### Gap between filled and empty levels and maximum shift of a host atom of point defects in crystals that contain hafnium

The gap between filled and empty levels and maximum shift of a host atom of 9 point defects in crystals that contain hafnium follow. They were calculated with the unnamed code, using rVV10.

\begin{tabular}{lrrrr}
\hline
crystal & crystal structure & defect & gap between filled and empty levels (eV) & max. shift of a host atom (Å) \\
\hline
HfPtSn2S8 & P3m1 & Sn-on-S antisite (site 7 of 8), cell of 36 atoms & 0.024 & 0.7 \\
Hf5Se9S & P3m1 & O interstitial, cell of 46 atoms & 0.263 & 2.6 \\
HfSnSeS3 & P3m1 & Se-on-Sn antisite, cell of 24 atoms & 0.529 & 0.0 \\
Zr2Hf3SeS9 & Cm & Hf vacancy (next to 5 S and 1 Se), cell of 29 atoms & 0.976 & 1.0 \\
Hf2PtS6 & P-3m1 & Pt vacancy, cell of 35 atoms & 0.315 & 0.9 \\
ThCa2HfBr12 & Pmm2 & Br vacancy (site 8 of 8), cell of 31 atoms & 0.000 & 0.6 \\
ZrHf3S8 & C2/m & Zr-on-Hf antisite (site 1 of 2), cell of 24 atoms & 0.847 & 0.0 \\
HfIn2Se3 & P2\_1/m & Hf vacancy, cell of 47 atoms & 0.000 & 1.1 \\
Hf2SnSe3S3 & P3m1 & S vacancy (site 2 of 3), cell of 62 atoms & 0.255 & 0.6 \\
\hline
\end{tabular}

No consistent relation between the maximum shift of a host atom and the gap between filled and empty levels appears in this set.